This memo covers 16 point defects in crystals that contain tin. Their change in volume per atom, substitution energy and maximum gap near the Fermi level come from r2SCAN+rVV10 calculations run in the unnamed code and are given in the table that follows.

```
crystal     crystal structure                      defect  change in volume (%)  substitution energy (eV)  max. gap near the Fermi level (eV)
MnSnO3                    R-3  Nb-doped, cell of 40 atoms                 −0.10                      −2.1                               0.954
Cu2ZnSnS4               I-42m  Ca-doped, cell of 32 atoms                  1.43                      −1.7                               0.461
SnSb2Te4                 R-3m  Ga-doped, cell of 28 atoms                 −2.43                       0.3                               0.263
Sn2SeS                 Pmn2_1  Br-doped, cell of 32 atoms                  0.62                       0.5                               0.652
GeSnO4                   Cmmm  Sb-doped, cell of 24 atoms                  5.16                       1.8                               1.236
Ca2SnO4                  Pbam  Pb-doped, cell of 28 atoms                  1.44                       2.7                               2.833
ZnSnP2                  I-42d  Cr-doped, cell of 32 atoms                 −1.89                       0.8                               0.447
TiSnSe2S2                P3m1  Ta-doped, cell of 24 atoms                 −0.22                       1.1                               0.323
SnPbTe2                  R-3m  Bi-doped, cell of 28 atoms                 −0.48                       1.3                               0.407
Pt2Sn3S10                C2/m  Br-doped, cell of 45 atoms                  0.87                       0.5                               1.430
MgZnGeSnO6                 R3  In-doped, cell of 40 atoms                  2.86                       1.6                               2.811
GeSnBi4Te8               C2/m  Br-doped, cell of 28 atoms                 −0.07                      −0.2                               0.691
SnS2                   P6_3mc   Y-doped, cell of 24 atoms                 −0.48                      −2.5                               1.149
GeSn3O8                  C2/m  Sb-doped, cell of 48 atoms                  0.95                       1.9                               1.536
Sr4SnO6                  R-3c  Pb-doped, cell of 44 atoms                  0.91                       2.8                               3.162
Zr2AuIrSn2                R3m  Ru-doped, cell of 24 atoms                  0.04                       1.5                               1.312
```

The largest maximum gap near the Fermi level in the table belongs to Pb-doped Sr4SnO6, and the smallest maximum gap near the Fermi level belongs to Ga-doped SnSb2Te4. The table shows a positive tendency between change in volume per atom and maximum gap near the Fermi level. A larger change in volume per atom mostly comes with a larger maximum gap near the Fermi level. Ca-doped Cu2ZnSnS4 and Ru-doped Zr2AuIrSn2 go against this tendency. The change in volume per atom of Ca-doped Cu2ZnSnS4 (1.43 %) is larger than that of Ru-doped Zr2AuIrSn2 (0.04 %), yet its maximum gap near the Fermi level (0.461 eV) is smaller than the maximum gap near the Fermi level of Ru-doped Zr2AuIrSn2 (1.312 eV).

All defects here are neutral. Their energies refer to atoms exchanged with the pure elements.